For this exercise we take 9 films that contain phosphorus and tabulate their mean nearest-neighbour distance and surface energy. Every value was calculated with SevenNet-l3i5, using SevenNet.

<table>
<tr><th>crystal</th><th>crystal structure</th><th>film</th><th>mean nearest-neighbour distance (Å)</th><th>surface energy (J/m²)</th></tr>
<tr><td>BaNi2AsP(100)</td><td>I4mm</td><td>7.9 Å</td><td>2.405</td><td>0.658</td></tr>
<tr><td>Al2Ga3As2P3(100)</td><td>Imm2</td><td>5.9 Å</td><td>2.379</td><td>0.757</td></tr>
<tr><td>AlIn3P4(010)</td><td>Cm</td><td>10.3 Å</td><td>2.468</td><td>0.634</td></tr>
<tr><td>CaCo2P2(100)</td><td>I4/mmm</td><td>7.6 Å</td><td>2.283</td><td>1.119</td></tr>
<tr><td>Co2AsP(010)</td><td>Pmn2_1</td><td>10.4 Å</td><td>2.245</td><td>1.429</td></tr>
<tr><td>MnCoP(010)</td><td>Pnma</td><td>5.2 Å</td><td>2.223</td><td>1.881</td></tr>
<tr><td>NaMnP(100)</td><td>P4/nmm</td><td>9.4 Å</td><td>2.481</td><td>0.798</td></tr>
<tr><td>Ga2InAsP2(010)</td><td>Cm</td><td>6.0 Å</td><td>2.411</td><td>0.632</td></tr>
<tr><td>Al2Ga3AsP4(11-20)</td><td>R3m</td><td>7.9 Å</td><td>2.357</td><td>0.746</td></tr>
</table>

- As a general tendency, where the surface energy is higher, the mean nearest-neighbour distance is smaller.
- Compare NaMnP(100) with BaNi2AsP(100): NaMnP(100) has the higher surface energy, 0.798 J/m² as against 0.658 J/m², and yet its mean nearest-neighbour distance (2.481 Å) is larger than that of BaNi2AsP(100) (2.405 Å).
- The surface energy is highest for MnCoP(010) (1.881 J/m²) and lowest for Ga2InAsP2(010) (0.632 J/m²).
- Splitting the table, the mean surface energy is 1.476 J/m² for the 3 crystals that contain cobalt and 0.704 J/m² for the remaining ones.